# Films that contain tungsten: surface energy and mean nearest-neighbour distance

Surface energy and mean nearest-neighbour distance, calculated with PET-OMat-S in UPET 0.3.1, for 15 films that contain tungsten. Values are below.

| crystal | crystal structure | film | surface energy (J/m²) | mean nearest-neighbour distance (Å) |
|---|---|---|---|---|
| V2W3(110) | C2/m | 4.1 Å | 3.0 | 2.413 |
| WN(11-20) | WC type | 7.1 Å | 1.8 | 2.144 |
| W2Mo(010) | Fmmm | 9.0 Å | 3.1 | 2.674 |
| WGe2(001) | I4/mmm | 12.4 Å | 1.3 | 2.688 |
| W2Mo3(100) | C2/m | 7.0 Å | 3.2 | 2.620 |
| RuW(11-20) | R-3m | 8.3 Å | 2.7 | 2.615 |
| VWC(100) | Pmn2_1 | 5.9 Å | 3.3 | 2.005 |
| ZrWC2(11-20) | P-6m2 | 9.3 Å | 3.0 | 2.142 |
| W3Si5Ge(010) | Fmm2 | 6.8 Å | 2.1 | 2.566 |
| W2MoSi6(001) | C222 | 13.2 Å | 1.6 | 2.511 |
| WB(110) | I4_1/amd | 4.4 Å | 2.3 | 2.038 |
| WSiC2(11-20) | P6_3mc | 4.6 Å | 2.0 | 1.880 |
| Al4W(110) | I4/m | 13.9 Å | 1.6 | 2.657 |
| TaNbW2Si8(010) | Cmm2 | 8.0 Å | 2.1 | 2.553 |
| Ta2W3Mo(010) | Cmm2 | 9.1 Å | 2.8 | 2.722 |

For mean nearest-neighbour distance, Ta2W3Mo(010) is at the top with 2.722 Å and WSiC2(11-20) at the bottom with 1.880 Å. Surface energy and mean nearest-neighbour distance do not follow each other here in any clear way.